Crystals that contain zirconium: longitudinal speed of sound, maximum zone-centre phonon frequency without LO shift and volume per atom

Below you will find 10 crystals that contain zirconium, together with their longitudinal speed of sound, maximum zone-centre phonon frequency without LO shift and volume per atom. These numbers were calculated using SevenNet and SevenNet-l3i5.

```
crystal      structure  longitudinal speed of sound (km/s)  max. phonon at Γ, no LO shift (cm⁻¹)  volume per atom (Å³)
ZrCdCu2Se4       I-42m                                 3.6                                   222                  25.4
ZrHf           WC type                                 3.6                                   102                  23.0
Zr5AuSn3      P6_3/mcm                                 4.4                                   200                  22.2
Zr6In2Ni         P-62m                                 4.2                                   204                  21.8
KZr2AlO6          Amm2                                 5.6                                   839                  18.9
Zr3Co3Si2Ge        P-6                                 5.9                                   365                  15.1
ZrC          rock salt                                 8.1                                   295                  13.2
Zr3Si3N8            R3                                 7.3                                   847                  11.9
Zr3HfNbN5         Imm2                                 6.9                                   511                  11.9
ZrTi2VN4          C2/m                                 8.5                                   636                  10.1
```

Broadly speaking, where the volume per atom is larger, the longitudinal speed of sound is lower. Compared with Zr3HfNbN5, ZrC has the larger volume per atom (13.2 Å³ against 11.9 Å³), yet its longitudinal speed of sound of 8.1 km/s is higher than the 6.9 km/s of Zr3HfNbN5.